The following table gives net spin moment per atom and density of states near the Fermi level for 17 crystals that contain iron. The values were obtained from LDA calculations performed with FLEUR. Prior to these calculations, all structures were relaxed using PBE. Unlike the other columns, the mean atomic mass is determined by the formula alone.

```
crystal	mean atomic mass (u)	net moment per atom (μB)	DOS within 0.2 eV of the Fermi level (states/eV per atom)
FeB (Pnma)	33	0.5	0.82
FeO (rock salt)	36	2.0	0.75
FeSi (P6_3/mmc)	42	0.6	1.26
ScFe5 (P6/mmm)	54	1.4	1.03
FeCoNi2 (Heusler)	58	1.4	1.91
Fe2Co3Ni3 (P-4m2)	58	1.5	0.84
FeCo2Ni (P4mm)	58	1.6	0.94
YZrFe2Co2 (Imm2)	68	0.7	1.14
MnFe2Pd3 (P2/m)	81	1.8	0.70
FePd (R-3m)	81	1.6	0.93
Fe3Mo3Sn2 (P-6m2)	87	0.8	0.66
Fe3Pt (Cu3Au type)	91	2.0	1.30
Fe2NiPt (Cmmm)	91	1.6	0.70
Fe3Ni3Pt2 (P-4m2)	92	1.4	1.08
FeNi2Pt (Pmm2)	92	1.2	0.95
Fe3Pd3Pt2 (P-4m2)	110	1.3	1.00
Fe2Pd3Pt3 (P4mm)	127	1.1	1.21
```

The net spin moment per atom and the density of states near the Fermi level of these crystals do not appear to be related in any systematic way. Among the crystals listed, FeCoNi2 has the highest density of states near the Fermi level (1.91 states/eV per atom) and Fe3Mo3Sn2 the lowest (0.66 states/eV per atom).